For 9 crystals that contain calcium, we calculated the elastic constant C33, elastic constant C12 and minimum optical phonon frequency with SevenNet-0+D3(BJ), using SevenNet. The results are collected in the table below.

<table>
<tr><th>crystal</th><th>structure</th><th>C33 (GPa)</th><th>C12 (GPa)</th><th>min. optical phonon at Γ (cm⁻¹)</th></tr>
<tr><td>CaInAs</td><td>P3m1</td><td>68.68</td><td>40</td><td>125</td></tr>
<tr><td>Ca4SbAsO</td><td>I4mm</td><td>69.18</td><td>37</td><td>72</td></tr>
<tr><td>CaZrI2O2</td><td>P4mm</td><td>26.42</td><td>35</td><td>60</td></tr>
<tr><td>Ca2NF</td><td>P-3m1</td><td>169.20</td><td>53</td><td>48</td></tr>
<tr><td>K2CaH2Br2</td><td>P4/mmm</td><td>23.63</td><td>18</td><td>36</td></tr>
<tr><td>K2CaH2I2</td><td>P4/mmm</td><td>25.92</td><td>15</td><td>31</td></tr>
<tr><td>CaZnCdTe3</td><td>P3m1</td><td>56.98</td><td>30</td><td>19</td></tr>
<tr><td>Ca3Ga2Cl2O5</td><td>I4/mmm</td><td>84.68</td><td>122</td><td>-93</td></tr>
<tr><td>SrCaHf2O6</td><td>P4/mmm</td><td>348.31</td><td>81</td><td>-127</td></tr>
</table>

As a rule, the elastic constant C33 tends to be higher where the elastic constant C12 is higher. Against the tendency, the elastic constant C33 of CaInAs is lower than that of Ca4SbAsO (68.68 GPa against 69.18 GPa), even though CaInAs has the higher elastic constant C12 (40 GPa against 37 GPa).

For the 4 entries that contain oxygen, the elastic constant C12 averages 69 GPa. The remaining entries average 31 GPa. The highest elastic constant C12 belongs to Ca3Ga2Cl2O5, at 122 GPa. The lowest belongs to K2CaH2I2, at 15 GPa. Newcomers sometimes read a negative entry in the phonon frequency table as an error. It is not. A negative value stands for an imaginary frequency, and that tells us the structure is not stable as given.